# Calculated density and volume per atom for crystals that contain silicon

For 12 crystals that contain silicon, the density and volume per atom were calculated with PBEsol using GPAW, and the results are collected in the table below. Note the mean atomic mass column: it comes straight from the formula rather than from the calculations.

```
crystal             density (g/cm³)  mean atomic mass (u)  volume per atom (Å³)
Si4SnC3 (Pm)                   4.13                  33.4                13.432
Si2GeSnP4 (I-4)                3.97                  46.4                19.431
Si3Ge2SnC2 (Pm)                4.98                  46.5                15.523
ZrTiSi3Ge (C2)                 5.29                  49.3                15.475
SiGe (P-3m1)                   3.90                  50.4                21.440
SiGe (Pmma)                    3.90                  50.4                21.445
Hf2Si2GeSnN8 (Pm)              6.18                  51.2                13.761
TaNbMoSi6 (P222_1)             7.09                  59.8                14.015
Si5Sn3 (Cm)                    4.14                  62.1                24.925
WMoSi4 (Pmmn)                  8.12                  65.4                13.366
Cs2SiP2 (Ibam)                 3.68                  71.2                32.119
Li3Os4Si3 (C2/m)              11.88                  86.6                12.108
```

As the volume per atom becomes larger, the density mostly becomes lower, with some exceptions. Compare ZrTiSi3Ge with Si4SnC3: ZrTiSi3Ge has the larger volume per atom (15.475 Å³ against 13.432 Å³) but the higher density (5.29 g/cm³ against 4.13 g/cm³). The larger volume per atom of ZrTiSi3Ge would on its own lower its density, but its atoms are heavier on average than those of Si4SnC3, at 49.3 u compared with 33.4 u. As density is mean atomic mass over volume per atom, the heavier atoms decide the outcome. The same is true of Si5Sn3 and Si2GeSnP4. With a volume per atom of 24.925 Å³, Si5Sn3 sits above Si2GeSnP4 at 19.431 Å³, yet the density of Si5Sn3 (4.14 g/cm³) is higher than that of Si2GeSnP4 (3.97 g/cm³). Density is the mean atomic mass divided by the volume per atom. For Si5Sn3 the volume per atom is larger than for Si2GeSnP4, but the mean atomic mass is higher as well (62.1 u against 46.4 u), and this is enough to make Si5Sn3 the denser of the two.